For 9 crystals of space group P4/nmm that contain phosphorus, the table shows degree of spin polarisation near the Fermi level, maximum atomic spin moment and density of states near the Fermi level. These are results of PBEsol calculations run in VASP 6.6.1. Mean atomic mass is not a calculated result. It follows from the formula.

| crystal | degree of spin polarisation (%) | mean atomic mass (u) | max. spin moment of an atom (μB) | DOS within 0.2 eV of the Fermi level (states/eV per atom) |
|---|---|---|---|---|
| NaMnP | 35.6 | 36.3 | 1.39 | 0.53 |
| Li2CeP2 | 86.7 | 43.2 | 0.81 | 1.41 |
| RbMnP | 50.8 | 57.1 | 1.66 | 0.81 |
| LaCrPO | 11.7 | 59.5 | 1.96 | 0.37 |
| NdFePO | 82.3 | 61.8 | 2.80 | 1.81 |
| LaMnPS | 2.1 | 64.2 | 1.61 | 0.52 |
| GdFePO | 2.4 | 65.0 | 6.76 | 0.41 |
| CsMnP | 52.4 | 72.9 | 1.68 | 0.88 |
| SmPTe | 86.3 | 103.0 | 5.22 | 3.47 |

- Of the crystals listed, GdFePO has the largest maximum atomic spin moment (6.76 μB). The smallest belongs to Li2CeP2 (0.81 μB).
- The tendency is for the maximum atomic spin moment to be larger in crystals whose mean atomic mass is higher.
- One exception: LaMnPS has a higher mean atomic mass than LaCrPO, 64.2 u against 59.5 u, but a smaller maximum atomic spin moment, 1.61 μB against 1.96 μB.
- Taking the 4 crystals that contain manganese, the maximum atomic spin moment averages 1.58 μB, against 3.51 μB for the remainder.
- LaMnPS (64.2 u) and GdFePO (65.0 u) are close in mean atomic mass, yet their maximum atomic spin moment values, 1.61 μB and 6.76 μB, differ clearly.